This table holds volume per atom and bulk modulus for 12 crystals that contain oxygen. The values come from PBE calculations run in the unnamed code. Unlike the other columns, the mean atomic mass comes from the formula and was not calculated.

| crystal | structure | volume per atom (Å³) | mean atomic mass (u) | bulk modulus (GPa) |
|---|---|---|---|---|
| Rb3KHg2O4 | Amm2 | 25.055 | 76 | 24.0 |
| ZrTiPb2O6 | I4mm | 14.570 | 65 | 46.5 |
| YHO | Fddd | 14.229 | 35 | 102.5 |
| Sr4AlSbO8 | C2/m | 14.045 | 45 | 112.0 |
| Mg3ZnO4 | P-43m | 12.245 | 25 | 117.6 |
| ScInSiGeO7 | P1 | 12.619 | 34 | 138.1 |
| ScGaAu2O4 | P-3m1 | 13.314 | 72 | 140.6 |
| Sc3GaO6 | R-3 | 11.957 | 30 | 140.7 |
| AlGa3In4O12 | R3 | 11.246 | 44 | 160.0 |
| CaHf2PbO6 | P4/mmm | 14.190 | 70 | 161.1 |
| Mg2TiSiO6 | R3 | 9.754 | 22 | 173.5 |
| AlGaIn2O6 | Pm | 11.601 | 42 | 174.8 |

There is a tendency for the bulk modulus to be lower in crystals whose volume per atom is larger. Compare CaHf2PbO6 with Mg3ZnO4. With 14.190 Å³, CaHf2PbO6 has a larger volume per atom than Mg3ZnO4 (12.245 Å³), and still its bulk modulus of 161.1 GPa is higher than that of Mg3ZnO4, which is 117.6 GPa. No crystal here exceeds the bulk modulus of AlGaIn2O6, which is 174.8 GPa, and none falls below that of Rb3KHg2O4, which is 24.0 GPa. For the 4 crystals that contain gallium, the mean bulk modulus is 154.0 GPa. For all other crystals it is 109.4 GPa. Volumes from PBE are usually a little larger than measured, so the densities are a little low.